Computed minimum optical phonon frequency, maximum zone-centre phonon frequency without LO shift and volume per atom of crystals of the Cu3Au type

Below are the minimum optical phonon frequency, maximum zone-centre phonon frequency without LO shift and volume per atom of 10 crystals of the Cu3Au type. All values were calculated with PBE using GPAW.

```json
[
  {"crystal": "Co3W", "min. optical phonon at Γ (cm⁻¹)": 153, "max. phonon at Γ, no LO shift (cm⁻¹)": 258.8, "volume per atom (Å³)": 11.65},
  {"crystal": "NiCu3", "min. optical phonon at Γ (cm⁻¹)": 171, "max. phonon at Γ, no LO shift (cm⁻¹)": 252.7, "volume per atom (Å³)": 11.71},
  {"crystal": "Cu3Si", "min. optical phonon at Γ (cm⁻¹)": 130, "max. phonon at Γ, no LO shift (cm⁻¹)": 259.5, "volume per atom (Å³)": 12.20},
  {"crystal": "Ni3Sb", "min. optical phonon at Γ (cm⁻¹)": 141, "max. phonon at Γ, no LO shift (cm⁻¹)": 238.8, "volume per atom (Å³)": 12.99},
  {"crystal": "Li3Cu", "min. optical phonon at Γ (cm⁻¹)": 184, "max. phonon at Γ, no LO shift (cm⁻¹)": 415.1, "volume per atom (Å³)": 15.42},
  {"crystal": "Nb3Si", "min. optical phonon at Γ (cm⁻¹)": 202, "max. phonon at Γ, no LO shift (cm⁻¹)": 279.6, "volume per atom (Å³)": 16.79},
  {"crystal": "FeAg3", "min. optical phonon at Γ (cm⁻¹)": 100, "max. phonon at Γ, no LO shift (cm⁻¹)": 174.3, "volume per atom (Å³)": 16.80},
  {"crystal": "LiGa3", "min. optical phonon at Γ (cm⁻¹)": 90, "max. phonon at Γ, no LO shift (cm⁻¹)": 296.3, "volume per atom (Å³)": 17.09},
  {"crystal": "TiAg3", "min. optical phonon at Γ (cm⁻¹)": 92, "max. phonon at Γ, no LO shift (cm⁻¹)": 175.3, "volume per atom (Å³)": 18.02},
  {"crystal": "LaBi3", "min. optical phonon at Γ (cm⁻¹)": 68, "max. phonon at Γ, no LO shift (cm⁻¹)": 93.6, "volume per atom (Å³)": 31.71}
]
```

The largest volume per atom in the table belongs to LaBi3 (31.71 Å³), the smallest to Co3W (11.65 Å³). Where the minimum optical phonon frequency is higher, the volume per atom tends to be smaller. Nb3Si and Co3W go against this tendency. The minimum optical phonon frequency of Nb3Si is higher (202 cm⁻¹ against 153 cm⁻¹), but its volume per atom is larger (16.79 Å³ against 11.65 Å³).